# Outward shift of the neighbours and maximum gap near the Fermi level of point defects in crystals that contain aluminium

Listed below are the outward shift of the neighbours and maximum gap near the Fermi level of 9 point defects in crystals that contain aluminium. The values were calculated with VASP at the PBEsol level.

| crystal | crystal structure | defect | mean outward shift of neighbours (Å) | max. gap near the Fermi level (eV) |
|---|---|---|---|---|
| Al2AsPO8 | I-4 | O vacancy (site 4 of 4), cell of 23 atoms | -0.25 | 4.603 |
| Al5GaN6 | P31m | Ga-on-Al antisite (site 1 of 2), cell of 36 atoms | 0.05 | 3.613 |
| GaAlN2 | Cm | Ga vacancy (site 2 of 3), cell of 35 atoms | 0.17 | 2.162 |
| Al3Ga2InN6 | P3m1 | In-on-Ga antisite (site 2 of 2), cell of 36 atoms | 0.16 | 1.031 |
| AlInO3 | P6_3/mmc | O vacancy (3-fold site), cell of 29 atoms | 0.01 | 0.805 |
| Al4PN3 | P-43m | P-on-Al antisite, cell of 32 atoms | -0.13 | 0.722 |
| Al5As2P3 | R3m | As vacancy (site 2 of 2), cell of 29 atoms | -0.31 | 0.631 |
| AlIn5As2P4 | P3m1 | P-on-As antisite (next to 4 In), cell of 36 atoms | -0.06 | 0.550 |
| ScAl2N3 | P3m1 | N-on-Al antisite (site 2 of 2), cell of 24 atoms | 0.02 | 0.438 |

The outward shifts of the neighbours range from -0.31 Å for the As vacancy in Al5As2P3 to 0.17 Å for the Ga vacancy in GaAlN2. The outward shift of the neighbours and the maximum gap near the Fermi level of the listed crystals do not appear to be correlated in any clear way. Averaged over the 4 crystals that contain phosphorus, the outward shift of the neighbours amounts to -0.19 Å. The average over the rest of the table is 0.08 Å.